I ran AM05 calculations in SIESTA for 8 point defects in crystals that contain oxygen, and the table below gives the gap between filled and empty levels and outward shift of the neighbours that came out of them.

```json
[
  {"crystal": "ZrSi3O8", "crystal structure": "Cmmm", "defect": "O vacancy (next to 3 Si), cell of 23 atoms", "gap between filled and empty levels (eV)": 1.2, "mean outward shift of neighbours (Å)": 0.01},
  {"crystal": "ZrTiPb2O6", "crystal structure": "Pmm2", "defect": "O vacancy (next to 2 Zr), cell of 29 atoms", "gap between filled and empty levels (eV)": 0.6, "mean outward shift of neighbours (Å)": 0.03},
  {"crystal": "K2PO3F", "crystal structure": "Pnma", "defect": "K vacancy (7-fold site), cell of 27 atoms", "gap between filled and empty levels (eV)": 0.0, "mean outward shift of neighbours (Å)": 0.10},
  {"crystal": "SnO2", "crystal structure": "I-42d", "defect": "Sn vacancy, cell of 23 atoms", "gap between filled and empty levels (eV)": 1.0, "mean outward shift of neighbours (Å)": -0.59},
  {"crystal": "TiSiO4", "crystal structure": "P2", "defect": "O vacancy (site 4 of 6), cell of 35 atoms", "gap between filled and empty levels (eV)": 3.1, "mean outward shift of neighbours (Å)": -0.36},
  {"crystal": "BaSnO3", "crystal structure": "P4/mmm", "defect": "O vacancy (site 1 of 2), −3% biaxial strain in the (001) plane, cell of 29 atoms", "gap between filled and empty levels (eV)": 0.8, "mean outward shift of neighbours (Å)": -0.20},
  {"crystal": "ZrHf3O8", "crystal structure": "Pmmm", "defect": "Zr-on-Hf antisite (site 3 of 3), cell of 24 atoms", "gap between filled and empty levels (eV)": 3.5, "mean outward shift of neighbours (Å)": 0.01},
  {"crystal": "Li6BrClO2", "crystal structure": "P4/mmm", "defect": "Li vacancy (10-fold site), cell of 29 atoms", "gap between filled and empty levels (eV)": 0.0, "mean outward shift of neighbours (Å)": 0.12}
]
```

The gap between filled and empty levels and the outward shift of the neighbours broadly run against each other here, so that a larger gap between filled and empty levels usually comes with a smaller outward shift of the neighbours. The Zr-on-Hf antisite in ZrHf3O8 and the Sn vacancy in SnO2 go against the trend. With a gap between filled and empty levels of 3.5 eV, the Zr-on-Hf antisite in ZrHf3O8 lies above the Sn vacancy in SnO2 at 1.0 eV, while its outward shift of the neighbours is larger, at 0.01 Å against -0.59 Å. The largest outward shift of the neighbours belongs to the Li vacancy in Li6BrClO2 and the smallest outward shift of the neighbours belongs to the Sn vacancy in SnO2, with values of 0.12 Å and -0.59 Å.